Values of mean nearest-neighbour distance and density calculated for crystals that contain titanium

We calculated the mean nearest-neighbour distance and density of 19 crystals that contain titanium with SevenNet-0+D3(BJ) in SevenNet and list the results below. The mean atomic mass is not a calculated result but follows directly from the chemical formula.

```
crystal     structure  mean nearest-neighbour distance (Å)  mean atomic mass (u)  density (g/cm³)
ZrHfTi2Se8       Cmm2                                 2.54                    83            5.723
TiSnPb2O6       Fm-3m                                 2.15                    68            8.627
Ba2TiSnO6       Fm-3m                                 2.18                    54            6.553
La2TiInO6         R-3                                 2.11                    54            6.705
ZrHf2TiO8         I-4                                 1.98                    52            7.895
TiSnS4          P-3m1                                 2.50                    49            4.032
BaSrZrTiO6        I-4                                 2.15                    46            5.643
Zr2HfTiO8        C222                                 2.02                    45            5.398
HfTi2SnO8         I-4                                 1.91                    43            6.778
BaSrTi2O6         R3m                                 2.07                    42            5.502
BaSrTi2O6      P4/mmm                                 2.13                    42            5.559
SrTi2SnO6      P4/mmm                                 2.12                    40            5.477
HfTi3O8          C222                                 1.95                    38            5.119
Zr3TiO8         P-4m2                                 2.06                    37            5.643
BaCaTi2O6        P4mm                                 2.07                    37            4.985
TiO2           C222_1                                 1.81                    27            1.800
NaScTi2O6       Fm-3m                                 2.07                    26            3.877
TiSiN2O            Cm                                 1.73                    24            3.044
TiSi2O6          C222                                 1.65                    22            2.333
```

The lowest density, 1.800 g/cm³, belongs to TiO2, and the highest, 8.627 g/cm³, to TiSnPb2O6. Ordered by density, the crystals fall roughly into the same order of mean atomic mass. Compared with TiSnS4, Zr3TiO8 has a higher density (5.643 g/cm³ against 4.032 g/cm³) but a lower mean atomic mass (37 u against 49 u), contrary to the trend. TiSnS4 has the heavier atoms, yet its density is below that of Zr3TiO8. The cause is the volume per atom, 20.2 Å³ against 11.0 Å³, which enters the density as the denominator under the mean atomic mass. With a density of 5.723 g/cm³, ZrHfTi2Se8 nearly matches Zr3TiO8 at 5.643 g/cm³, yet the mean atomic mass differs markedly, 83 u against 37 u.